## Crystals of the Cu3Au type compared by Fermi velocity, density, minimum optical phonon frequency and mean nearest-neighbour distance

Below are the Fermi velocity, density, minimum optical phonon frequency and mean nearest-neighbour distance of 9 crystals of the Cu3Au type, all calculated in the unnamed plane-wave code at the PBEsol level.

```
crystal  mean Fermi velocity (×10⁵ m/s)  density (g/cm³)  min. optical phonon at Γ (cm⁻¹)  mean nearest-neighbour distance (Å)
NbRh3                              5.36            11.73                              155                                 2.72
TaRh3                              5.36            14.29                              131                                 2.72
AuSn3                              9.41             9.70                               14                                 3.22
NiPd3                              2.68            11.51                              154                                 2.68
VRh3                               4.92            11.28                              134                                 2.66
MnBe3                              3.19             4.06                              479                                 2.28
Ta3Ni                              3.66            15.62                              109                                 2.83
LaSn3                              6.22             7.76                               60                                 3.35
TiGa3                              5.77             7.02                              146                                 2.78
```

The largest mean nearest-neighbour distance belongs to LaSn3 (3.35 Å), the smallest to MnBe3 (2.28 Å). The mean nearest-neighbour distance mostly falls as the minimum optical phonon frequency rises: a higher minimum optical phonon frequency tends to come with a smaller mean nearest-neighbour distance. The trend fails for NbRh3 against VRh3. With the higher minimum optical phonon frequency (155 cm⁻¹ against 134 cm⁻¹), NbRh3 has the larger mean nearest-neighbour distance (2.72 Å against 2.66 Å).